Formation energy and minimum optical phonon frequency of crystals that contain hafnium

For 10 crystals that contain hafnium, the table gives the formation energy and minimum optical phonon frequency as calculated with MACE-MPA-0 in MACE 0.3.16.

| crystal | structure | formation energy (eV/atom) | min. optical phonon at Γ (cm⁻¹) |
|---|---|---|---|
| Hf2TaNbSi4 | Pmmm | -0.35 | -65.2 |
| HfPtP2Cl2 | P2/m | -0.55 | -172.1 |
| HfW2CN2 | P-3m1 | -0.62 | 54.9 |
| ZrHfPdP | P2_1/m | -0.96 | 76.5 |
| HfNbCr2N2 | P4mm | -0.97 | 105.0 |
| Hf2GeN4 | P2_1/m | -1.06 | 73.5 |
| Zr2HfSiO8 | Pmm2 | -3.08 | -222.1 |
| HfNbO4 | P2_1 | -3.10 | 103.1 |
| HfSiO4 | F-43m | -3.19 | 31.5 |
| Hf3NbO8 | Amm2 | -3.40 | 71.8 |

The minimum optical phonon frequency says little about the formation energy in this set of crystals. The highest formation energy belongs to Hf2TaNbSi4 at -0.35 eV/atom, the lowest formation energy to Hf3NbO8 at -3.40 eV/atom. With 105.0 cm⁻¹ and 103.1 cm⁻¹, HfNbCr2N2 and HfNbO4 are close in minimum optical phonon frequency, while their formation energy is clearly apart (-0.97 eV/atom and -3.10 eV/atom). Crystals that contain oxygen (4 in the table) average -3.19 eV/atom in formation energy, the rest -0.75 eV/atom. In this table a negative frequency denotes an imaginary mode. Its presence means the structure is unstable as given. These calculations say nothing about whether each crystal can be made, and some of them have only been proposed on paper.